Table of distance to the site's neighbours, change in volume per atom, substitution energy and density of states near the Fermi level for point defects in crystals that contain hafnium

This report covers 11 point defects in crystals that contain hafnium. For each of them I calculated the distance to the site's neighbours, change in volume per atom, substitution energy and density of states near the Fermi level with LDA in VASP, and the table gives the values.

| crystal | crystal structure | defect | mean distance to neighbours (Å) | change in volume (%) | substitution energy (eV) | DOS within 0.4 eV of the Fermi level (states/eV per atom) |
|---|---|---|---|---|---|---|
| ZrHf2Al | Pmm2 | Ta-doped, cell of 32 atoms | 2.9959 | -0.629 | 0.4 | 0.9 |
| ZrHf2TiSi8 | Pm | As-doped, cell of 24 atoms | 2.6799 | 0.600 | 0.4 | 0.3 |
| ZrHfCN | P3m1 | Se-doped, cell of 36 atoms | 2.4825 | 3.483 | 4.0 | 0.3 |
| HfTa2C3 | Immm | Si-doped, −1.5% biaxial strain in the (001) plane, cell of 30 atoms | 2.3826 | 1.733 | 4.1 | 0.3 |
| HfC | rock salt | Y-doped, cell of 32 atoms | 2.3664 | 1.416 | 2.1 | 0.2 |
| Hf2InC | P6_3/mmc | O-doped, cell of 32 atoms | 2.2499 | -0.838 | -3.5 | 0.3 |
| HfTaN2 | P-6m2 | C-doped, cell of 36 atoms | 2.2035 | 0.308 | 2.0 | 0.3 |
| HfTiN2 | P4/mmm | Sn-doped, cell of 32 atoms | 2.1949 | 2.062 | 6.3 | 0.4 |
| HfTi2CN2 | P-3m1 | W-doped, cell of 24 atoms | 2.1644 | 0.272 | 2.4 | 0.3 |
| ZrHfTiN3 | P3m1 | V-doped, cell of 24 atoms | 2.1623 | -2.021 | 2.0 | 0.4 |
| HfNbN2 | P-3m1 | W-doped, cell of 32 atoms | 2.1604 | -0.380 | 2.2 | 0.3 |

On the whole, a higher substitution energy is mostly found in the crystals whose change in volume per atom is larger. I note an exception in As-doped ZrHf2TiSi8 compared with W-doped HfNbN2: its change in volume per atom is larger (0.600 % versus -0.380 %), while its substitution energy is lower (0.4 eV versus 2.2 eV). Averaged over the 6 crystals that contain nitrogen, the substitution energy is 3.1 eV. For the rest it is 0.7 eV.